All maximum zone-centre phonon frequency without LO shift, formation energy and Young's modulus values for the 9 crystals of four elements below were calculated in UPET at the PET-OMat-S level.

| crystal | structure | max. phonon at Γ, no LO shift (cm⁻¹) | formation energy (eV/atom) | Young's modulus (GPa) |
|---|---|---|---|---|
| In2CuAuSn4 | P-3m1 | 150 | −0.01 | 27.1 |
| Mg3Zn2CdTe6 | P3m1 | 271 | −0.66 | 38.2 |
| In6Sb3As2P | P3m1 | 281 | −0.14 | 51.6 |
| Zn6TeSe3S2 | Cm | 299 | −0.69 | 70.4 |
| Hf3Co3SiGe2 | P-62m | 331 | −0.69 | 209.7 |
| Li2CdSiGe2 | R3m | 341 | −0.10 | 58.6 |
| ZrNb2MoN4 | Cm | 537 | −0.92 | 393.6 |
| YNbBe2Si2 | P-3m1 | 643 | −0.57 | 255.1 |
| Na4PdPtC4 | P-3m1 | 1834 | −0.06 | 59.0 |

The Young's modulus is highest for ZrNb2MoN4, at 393.6 GPa, and lowest for In2CuAuSn4, at 27.1 GPa. There is a general tendency for the Young's modulus to be higher in crystals whose maximum zone-centre phonon frequency without LO shift is higher. The tendency does not hold for every pair. Li2CdSiGe2 has the higher maximum zone-centre phonon frequency without LO shift (341 cm⁻¹ against 299 cm⁻¹ for Zn6TeSe3S2), yet its Young's modulus of 58.6 GPa is lower than that of Zn6TeSe3S2, at 70.4 GPa.